### Crystals of space group Pm: computed band gaps

For 12 crystals of space group Pm, the band gaps given here come from LDA calculations run in FLEUR. The geometries were relaxed with rev-vdW-DF2 prior to these calculations. Values of mean atomic mass come from the chemical formula rather than from the calculations.

```
crystal      mean atomic mass (u)  band gap (eV)
AlB3N4                       14.4            2.6
MgCdSn2O4                    54.8            0.6
Ge3SnS4                      58.1            0.9
Ge3SnSe2S2                   69.8            0.7
Ge3SnSe3S                    75.7            0.6
Ge3SnTeSeS2                  75.9            0.3
Ge3SnSe4                     81.6            0.5
Ge4Te2SeS                    82.1            0.3
Sn4Se3S                      93.0            0.5
Ge3SnTe2Se2                  93.7            0.0
Pb8Se5S3                    134.3            0.2
Pb4TeSe2S                   143.3            0.3
```

Crystals with a larger band gap mostly have a lower mean atomic mass, though not without exception. The tendency does not hold for Sn4Se3S and Ge3SnTeSeS2. With a larger band gap (0.5 eV against 0.3 eV), Sn4Se3S still has a higher mean atomic mass (93.0 u against 75.9 u). The same deviation occurs for Pb4TeSe2S and Ge3SnTe2Se2. With a band gap of 0.3 eV against 0.0 eV, Pb4TeSe2S has the larger band gap, while its mean atomic mass (143.3 u) is higher than that of Ge3SnTe2Se2 (93.7 u). AlB3N4 has the largest band gap in the table (2.6 eV), and Ge3SnTe2Se2 has the smallest band gap (0.0 eV).